Calculated density of states near the Fermi level, outward shift of the neighbours and maximum shift of a host atom of point defects in crystals that contain sulfur

Listed here are the density of states near the Fermi level, outward shift of the neighbours and maximum shift of a host atom of 6 point defects in crystals that contain sulfur. Each value was computed with r2SCAN in VASP 6.6.1.

| crystal | crystal structure | defect | DOS within 0.4 eV of the Fermi level (states/eV per atom) | mean outward shift of neighbours (Å) | max. shift of a host atom (Å) |
|---|---|---|---|---|---|
| CoS2 | Pa-3 | Co vacancy, cell of 23 atoms | 0.30 | 0.1 | 0.072 |
| Nb2PdSe3S3 | – | Se vacancy (site 1 of 3), sheet, cell of 26 atoms | 0.34 | 0.1 | 0.197 |
| ReMoTe2S2 | Imm2 | Re vacancy, cell of 23 atoms | 0.38 | -0.1 | 0.232 |
| CuS | P6_3/mmc | S vacancy (4-fold site), cell of 35 atoms | 0.47 | -0.5 | 1.015 |
| NiSbS | P2_13 | S-on-Sb antisite, cell of 24 atoms | 0.49 | -0.2 | 0.225 |
| CsCu4S3 | P4/mmm | Cu vacancy, cell of 31 atoms | 0.56 | 0.0 | 0.158 |

In general, the larger the maximum shift of a host atom, the smaller the outward shift of the neighbours. This does not hold for the Se vacancy in Nb2PdSe3S3 and the Cu vacancy in CsCu4S3. The Se vacancy in Nb2PdSe3S3 has the larger maximum shift of a host atom of the two, 0.197 Å against 0.158 Å. Its outward shift of the neighbours of 0.1 Å is larger than the 0.0 Å of the Cu vacancy in CsCu4S3.